**Transverse speed of sound, elastic constant C13, longitudinal speed of sound and shear modulus of crystals that contain cobalt**

The table below lists the transverse speed of sound, elastic constant C13, longitudinal speed of sound and shear modulus of 15 crystals that contain cobalt, calculated with PET-OMat-S in UPET. Whether all of these crystals can be made is not something calculations of this kind can answer. Some of them exist only on paper.

```
crystal      structure  transverse speed of sound (km/s)  C13 (GPa)  longitudinal speed of sound (km/s)  shear modulus (GPa)
Mg2CoAg         P4/mmm                             2.484      65.11                                4.66                   34
AlInCoCu          P4mm                             2.504      84.88                                4.81                   48
Co6Ir              R-3                             2.874      68.81                                5.03                   93
V2MnCoSb2          R3m                             2.801      84.66                                5.09                   60
Sc2V2CoCu       P4/mmm                             2.712      93.39                                5.35                   41
MnCo3           P4/mmm                             2.967     125.06                                5.42                   74
Co3Cu           P4/mmm                             2.988     138.90                                5.56                   80
FeCo4Ni4        I4/mmm                             3.111     150.86                                5.77                   86
Zn2AlCo3        I4/mmm                             3.250     132.08                                5.89                   83
Al4CoPtRu2      P4/mmm                             3.298     125.20                                5.97                   95
CoRhRu            I4mm                             3.570     158.25                                6.01                  144
Co3PdSi3Ge          R3                             3.085     129.26                                6.06                   72
Mg2Fe3Co3C2       P4mm                             3.887      66.28                                6.66                   96
VCo2Si2         I4/mmm                             3.200     132.20                                6.71                   61
Al4Co2RhRu      I4/mmm                             3.997     116.06                                6.86                  113
```

Where the transverse speed of sound is higher, the longitudinal speed of sound is usually higher too. Zn2AlCo3 goes against the trend when set beside Co3PdSi3Ge. Its transverse speed of sound is higher, 3.250 km/s against 3.085 km/s, while its longitudinal speed of sound is lower, 5.89 km/s against 6.06 km/s. If we split the table into crystals that contain ruthenium and those that do not, the 3 in the first group have a mean longitudinal speed of sound of 6.28 km/s and the rest a mean of 5.58 km/s. Of all the crystals in the table, Al4Co2RhRu has the highest longitudinal speed of sound (6.86 km/s) and Mg2CoAg has the lowest longitudinal speed of sound (4.66 km/s).